The volume per atom and formation energy of 16 crystals that contain arsenic follow. They were calculated with UPET, using PET-OMAD-S. The mean atomic mass is not a calculated result. It follows from the formula.

```
crystal             mean atomic mass (u)  volume per atom (Å³)  formation energy (eV/atom)
Al2GaSbAs2 (Cm)                    65.88                24.753                      -0.279
AlGa3As3N (Cm)                     59.37                19.334                      -0.299
In5AsP2N2 (I-4m2)                  73.90                21.503                       0.014
Ga3In2As2P3 (R3m)                  68.16                23.255                      -0.263
In4B2AsP5 (Pm)                     59.22                20.288                      -0.012
Ga2AsP (F-43m)                     61.34                21.372                      -0.349
B5SbAs2P2 (R3m)                    38.76                13.583                      -0.037
AlInAsP (Pmm2)                     61.92                24.029                      -0.334
AlGa2As3 (Cm)                      65.20                22.797                      -0.348
Ga4InAs2N3 (R3m)                   58.56                16.340                      -0.128
Ga3In2AuAs6 (P3m1)                 90.44                24.709                      -0.136
Al2Ga4SbAs5 (Cm)                   69.10                23.725                      -0.298
Al2GaAs2N5 (R3m)                   34.36                12.664                      -0.265
In8Sb7As (Fmm2)                   115.36                33.753                      -0.086
AlGa3InAs5 (Cm)                    72.56                23.792                      -0.302
Al2Ga2InAs4P (Cm)                  63.89                23.235                      -0.341
```

In most cases a higher mean atomic mass goes with a larger volume per atom. This is a tendency, not a law. Compare In5AsP2N2 and AlInAsP. The mean atomic mass of In5AsP2N2 is higher: 73.90 u against 61.92 u. But its volume per atom is smaller: 21.503 Å³ against 24.029 Å³. Crystals that contain nitrogen: 4 entries, mean volume per atom 17.460 Å³. All others: mean volume per atom 23.274 Å³.